Let's start with the table. It has 17 crystals of space group R-3c, and the lattice parameter c and band gap for each come from calculations with LAK in VASP.

```
crystal,c (Å),band gap (eV)
AlBO3,13.826,7.12
CsSrF3,16.237,7.04
YAlO3,12.721,5.73
SrHfO3,14.165,4.86
LaScO3,14.042,4.77
LaAlO3,13.209,4.50
LiNO3,14.830,3.66
InBO3,15.636,3.66
NaNO3,15.848,3.65
TaHO3,14.416,3.07
SrSnO3,13.986,2.70
TaAgO3,13.852,2.59
Ca4PdO6,11.278,2.25
AgNO3,16.738,2.11
In2O3,14.735,1.88
Ba4PdO6,12.825,1.65
LiOsO3,13.210,0.00
```

For band gap, the two ends are AlBO3 at 7.12 eV and LiOsO3 at 0.00 eV. Knowing the lattice parameter c of a crystal in this table doesn't really tell you much about its band gap.